Calculated values of Young's modulus and longitudinal speed of sound follow for 8 crystals that contain platinum. Method: PBEsol. Program: VASP.

```
crystal                Young's modulus (GPa)  longitudinal speed of sound (km/s)
CoPtSi (half-Heusler)                    212                                5.32
NiPt2Os (P4/mmm)                         353                                5.02
PdPtAs4 (C2)                             123                                4.33
YPtP (half-Heusler)                       60                                4.15
GaInPt (half-Heusler)                     66                                3.69
In4Pt (Im-3m)                             83                                3.58
NaPt2S3 (R-3m)                            45                                3.02
CsKPt4Se6 (R3m)                           34                                2.46
```

- On the whole, the Young's modulus is higher where the longitudinal speed of sound is higher.
- One exception: YPtP has a higher longitudinal speed of sound than In4Pt, 4.15 km/s against 3.58 km/s, but a lower Young's modulus, 60 GPa against 83 GPa.
- The longitudinal speed of sound ranges from 2.46 km/s for CsKPt4Se6 to 5.32 km/s for CoPtSi.